# Summary of computed mean nearest-neighbour distance and formation energy for crystals of space group C2/m that contain oxygen

We calculated the mean nearest-neighbour distance and formation energy of 10 crystals of space group C2/m that contain oxygen with MACE-MPA-0 as implemented in MACE, and the values are collected in the table. The values of mean atomic mass were taken from the formulas and were not part of the computed results.

\begin{tabular}{lrrr}
\hline
crystal & mean nearest-neighbour distance (Å) & formation energy (eV/atom) & mean atomic mass (u) \\
\hline
Zr3HfO8 & 2.2111 & -3.504 & 48.3 \\
Lu2AlGaO6 & 1.9871 & -3.092 & 54.3 \\
Lu4HfSe4O4 & 2.3396 & -2.780 & 96.8 \\
Si3GeO8 & 1.7888 & -2.521 & 23.7 \\
Li2AlGaO4 & 1.9912 & -2.473 & 21.8 \\
Hf2Ge3O10 & 1.9297 & -2.237 & 49.0 \\
TiGe3O8 & 1.9091 & -2.115 & 32.8 \\
Ba2RuPbO6 & 2.2287 & -1.770 & 67.9 \\
IrRu3O8 & 1.9786 & -1.119 & 52.0 \\
KHgO & 2.4693 & -0.813 & 85.2 \\
\hline
\end{tabular}

- In most cases, a larger mean nearest-neighbour distance was accompanied by a higher mean atomic mass.
- For Li2AlGaO4 and Hf2Ge3O10, the relation was reversed: Li2AlGaO4 had the larger mean nearest-neighbour distance (1.9912 Å, compared with 1.9297 Å), yet its mean atomic mass (21.8 u) was lower than that of Hf2Ge3O10 (49.0 u).
- Another exception concerned Zr3HfO8 and Lu2AlGaO6. The mean nearest-neighbour distance of Zr3HfO8, 2.2111 Å, was larger than the 1.9871 Å of Lu2AlGaO6, whereas its mean atomic mass, 48.3 u, was lower than the 54.3 u found for Lu2AlGaO6.
- Among these crystals, the mean nearest-neighbour distance reached its maximum of 2.4693 Å for KHgO and its minimum of 1.7888 Å for Si3GeO8.